Volume per atom, density of states near the Fermi level, lattice parameter c and band gap across a set of crystals of space group P2

This section looks at 8 crystals of space group P2. For each of them, the volume per atom, density of states near the Fermi level, lattice parameter c and band gap were calculated with LDA, using SIESTA.

<table>
<tr><th>crystal</th><th>volume per atom (Å³)</th><th>DOS within 0.2 eV of the Fermi level (states/eV per atom)</th><th>c (Å)</th><th>band gap (eV)</th></tr>
<tr><td>TiTaVSi6</td><td>13.284</td><td>0.29</td><td>4.638</td><td>0.0</td></tr>
<tr><td>TiTaWSi6</td><td>13.549</td><td>0.34</td><td>4.670</td><td>0.0</td></tr>
<tr><td>TiTaMoSi6</td><td>13.548</td><td>0.33</td><td>4.671</td><td>0.0</td></tr>
<tr><td>TiTaNbSi6</td><td>13.924</td><td>0.25</td><td>4.714</td><td>0.0</td></tr>
<tr><td>Ti2Al5Ni</td><td>14.610</td><td>0.59</td><td>4.754</td><td>0.0</td></tr>
<tr><td>Si4GeSn3</td><td>25.002</td><td>0.03</td><td>5.841</td><td>0.0</td></tr>
<tr><td>GeSn3Pb4</td><td>35.776</td><td>0.18</td><td>6.622</td><td>0.0</td></tr>
<tr><td>AgAuSn6Bi2</td><td>25.557</td><td>0.39</td><td>6.669</td><td>0.0</td></tr>
</table>

Looking at the lattice parameter c, the two ends of the range are AgAuSn6Bi2 with 6.669 Å and TiTaVSi6 with 4.638 Å. As a rough trend, the lattice parameter c is larger for crystals whose volume per atom is larger. An exception is TiTaWSi6: its volume per atom is larger than that of TiTaMoSi6 (13.549 Å³ against 13.548 Å³), yet its lattice parameter c is smaller (4.670 Å against 4.671 Å). If the table is split, the 5 crystals that contain titanium give a mean lattice parameter c of 4.689 Å, and the remaining crystals give 6.377 Å.